## Films that contain gold, mean nearest-neighbour distance and density of states near the Fermi level from calculation

Listed are 10 films that contain gold with their mean nearest-neighbour distance and density of states near the Fermi level, as calculated with PBEsol in Quantum ESPRESSO.

```
crystal	crystal structure	film	mean nearest-neighbour distance (Å)	DOS within 0.2 eV of the Fermi level (states/eV per atom)
Ni6Cu2AuSn3(10-10)	P-3m1	3.6 Å	2.42	0.629
SrAuSi3(100)	I4mm	4.4 Å	2.64	0.533
Au2Rh3(111)	–	11 Å, Au at the surface	2.65	1.141
TiAu4(001)	I4/m	7.9 Å	2.73	0.636
AuSb2(001)	Pa-3	13.3 Å	2.73	0.391
MnAu4(110)	I4/m	9.1 Å	2.74	0.388
TiAu2(110)	I4/mmm	9.7 Å	2.74	0.746
MgAu(110)	–	9 Å, Mg at the surface	2.79	0.369
LaAu(110)	CsCl type	10.5 Å	3.06	0.971
Ca3Au(100)	Pnma	7.8 Å	3.06	0.787
```

The highest density of states near the Fermi level, 1.141 states/eV per atom, belongs to Au2Rh3(111), the lowest, 0.369 states/eV per atom, to MgAu(110). Mean nearest-neighbour distance and density of states near the Fermi level are not clearly related in these crystals. The mean nearest-neighbour distance of AuSb2(001) (2.73 Å) is close to that of TiAu2(110) (2.74 Å), while the density of states near the Fermi level is 0.391 states/eV per atom and 0.746 states/eV per atom respectively.